## Results for films with (11-20) faces: calculated electron affinity, surface energy, mean nearest-neighbour distance and ionisation energy

Calculations with PBE in Quantum ESPRESSO 7.5 provided the electron affinity, surface energy, mean nearest-neighbour distance and ionisation energy of 9 films with (11-20) faces, which are presented in the following table.

```
crystal           crystal structure    film  electron affinity (eV)  surface energy (J/m²)  mean nearest-neighbour distance (Å)  ionisation energy (eV)
MgZnSeS(11-20)                 P3m1   4.1 Å                   3.254                  0.349                                2.335                     6.3
CdS(11-20)                NiAs type   7.6 Å                   4.679                  0.185                                2.642                     6.2
CaHfO2F2(11-20)                 R3m   3.7 Å                   1.732                  0.606                                2.062                     5.9
AlGa2N3(11-20)                 P3m1   6.4 Å                   3.960                  1.849                                1.872                     5.8
Al2GaInN4(11-20)               P3m1   8.1 Å                   4.175                  1.495                                1.903                     5.4
AlGa2B2P5(11-20)                R3m   7.2 Å                   4.377                  0.539                                2.136                     5.3
Ga4InAs5(11-20)                 R3m   4.1 Å                   3.697                  0.393                                2.454                     5.2
InAlN2(11-20)                   R3m  10.0 Å                   4.327                  1.323                                1.933                     5.2
RbLaO2(11-20)                  R-3m   7.5 Å                   1.183                  0.661                                2.413                     3.2
```

With a surface energy of 1.849 J/m², AlGa2N3(11-20) stands at the top of the set. CdS(11-20) stands at the bottom, with 0.185 J/m². Crystals with a larger mean nearest-neighbour distance tend to have a lower surface energy, although the trend is not without exceptions. An exception is RbLaO2(11-20). Its mean nearest-neighbour distance (2.413 Å) is larger than that of AlGa2B2P5(11-20) (2.136 Å), yet its surface energy, 0.661 J/m², is higher than the 0.539 J/m² of AlGa2B2P5(11-20). The mean surface energy is 1.556 J/m² for the 3 entries that contain nitrogen and 0.456 J/m² for all other entries.